The table below lists the density, mean nearest-neighbour distance and density of states near the Fermi level of 9 crystals that contain silicon, as calculated with PBE in VASP 6.6.1.

```
crystal     structure  density (g/cm³)  mean nearest-neighbour distance (Å)  DOS within 0.2 eV of the Fermi level (states/eV per atom)
NiPt5SiGe2         Pm            14.85                               2.4417                                                      0.256
PtIr3Si4         P4mm            12.86                               2.4295                                                      0.547
CoNiPt2Si2        R3m            11.19                               2.3083                                                      0.350
Ni2PtIrSi4         Pm             9.36                               2.3565                                                      0.289
Zr3Ru2WSi3       Amm2             8.44                               2.5892                                                      0.391
ScCo4Si         P-6m2             6.59                               2.4308                                                      1.182
SiGePbC           R3m             6.48                               2.1317                                                      0.094
CoNi2Si6        P-3m1             4.85                               2.3144                                                      0.204
TiSi             R-3m             4.17                               2.7035                                                      0.835
```

Within this table, the mean nearest-neighbour distance and the density show no clear relation to each other.